Calculations with r2SCAN in GPAW were carried out for 11 point defects in crystals that contain aluminium, and the resulting outward shift of the neighbours and defect formation energy are collected in the table.

| crystal | crystal structure | defect | mean outward shift of neighbours (Å) | defect formation energy (eV) |
|---|---|---|---|---|
| AlP | wurtzite | Al-on-P antisite, cell of 36 atoms | 0.169 | 6.259 |
| Al4As3P | R3m | Al vacancy (site 1 of 4), cell of 31 atoms | 0.078 | 5.062 |
| Al2GaAs3 | P3m1 | As vacancy (next to 3 Al and 1 Ga), cell of 23 atoms | −0.157 | 4.233 |
| Al2InBP4 | P3m1 | Al vacancy (site 2 of 2), cell of 31 atoms | −0.042 | 4.223 |
| GaAlAs2 | R3m | As vacancy (next to 4 Ga), cell of 31 atoms | −0.120 | 3.578 |
| Al2Ru | I4/mmm | Al vacancy, cell of 26 atoms | −0.017 | 2.811 |
| AlF3 | ReO3 type | F vacancy, cell of 31 atoms | −0.026 | 2.138 |
| Nb3Al | Pm-3n | Nb vacancy, cell of 31 atoms | 0.019 | 1.948 |
| AlCo | CsCl type | Co vacancy, cell of 31 atoms | −0.067 | 1.279 |
| CaAl2 | cubic Laves | Al-on-Ca antisite, cell of 24 atoms | −0.024 | 0.827 |
| Al | P6_3/mmc | Al vacancy (site 2 of 2), cell of 35 atoms | −0.026 | 0.809 |

No clear relation between outward shift of the neighbours and defect formation energy is seen in this table. The mean outward shift of the neighbours is 0.068 Å for the 3 crystals that contain phosphorus and −0.052 Å for all others in the table. The smallest outward shift of the neighbours is obtained for the As vacancy in Al2GaAs3 (−0.157 Å) and the largest outward shift of the neighbours for the Al-on-P antisite in AlP (0.169 Å). The defects are neutral, and their energies refer to atoms exchanged with the pure elements.